**Crystals of space group P-42m that contain arsenic: computed elastic constant C33 and lattice parameter a**

For 8 crystals of space group P-42m that contain arsenic, elastic constant C33 and lattice parameter a were calculated with PBE in VASP 6.6.1. The table sums up what came out.

| crystal | C33 (GPa) | a (Å) |
|---|---|---|
| B4SbAs2P | 250.29 | 4.873 |
| B4Sb2AsP | 235.16 | 4.968 |
| Al4SbAs2P | 100.33 | 5.801 |
| Ga4SbAs2P | 94.05 | 5.816 |
| Ga4SbAsP2 | 101.58 | 5.738 |
| Al4Sb2AsP | 92.59 | 5.917 |
| AlGaIn2As4 | 77.49 | 5.948 |
| Al4SbAsP2 | 104.60 | 5.738 |

In most cases a higher elastic constant C33 goes along with a smaller lattice parameter a. As usual with this kind of calculation, it is not clear that every crystal here can be made. Some exist only on paper.